Calculated minimum optical phonon frequency, elastic constant C11 and transverse speed of sound of crystals that contain silicon

The table lists the minimum optical phonon frequency, elastic constant C11 and transverse speed of sound of 8 crystals that contain silicon, calculated with MACE-MPA-0 in MACE.

| crystal | structure | min. optical phonon at Γ (cm⁻¹) | C11 (GPa) | transverse speed of sound (km/s) |
|---|---|---|---|---|
| TaNiSi | half-Heusler | 189.75 | 340.56 | 2.87 |
| W2Si3Ge | I4_1md | 111.36 | 557.90 | 4.15 |
| ScPdSi | P-62m | 98.07 | 199.90 | 3.32 |
| Ti3Co3Si2Ge | P-62m | 97.63 | 265.26 | 3.49 |
| Fe3Co4Ni2Si3 | P-3m1 | 73.63 | 349.75 | 2.58 |
| Ni6SiGeSn | P-6 | 58.89 | 201.29 | 2.08 |
| Si2Ge2SnC | P3m1 | 58.28 | 138.14 | 2.73 |
| HfNiSi2 | P4/mmm | -28.11 | 206.64 | 2.56 |

The highest minimum optical phonon frequency belongs to TaNiSi (189.75 cm⁻¹), the lowest minimum optical phonon frequency to HfNiSi2 (-28.11 cm⁻¹). Crystals with a higher transverse speed of sound mostly have a higher minimum optical phonon frequency. Ti3Co3Si2Ge and TaNiSi run against the tendency. Ti3Co3Si2Ge has the higher transverse speed of sound, 3.49 km/s against 2.87 km/s, yet the lower minimum optical phonon frequency, 97.63 cm⁻¹ against 189.75 cm⁻¹. With almost equal transverse speed of sound, 2.58 km/s for Fe3Co4Ni2Si3 and 2.56 km/s for HfNiSi2, the two differ clearly in minimum optical phonon frequency: 73.63 cm⁻¹ against -28.11 cm⁻¹. Where a frequency in the table is negative, the mode is imaginary and the structure as given is not stable. These calculations say nothing about whether every crystal listed can be made. Some of them exist only on paper.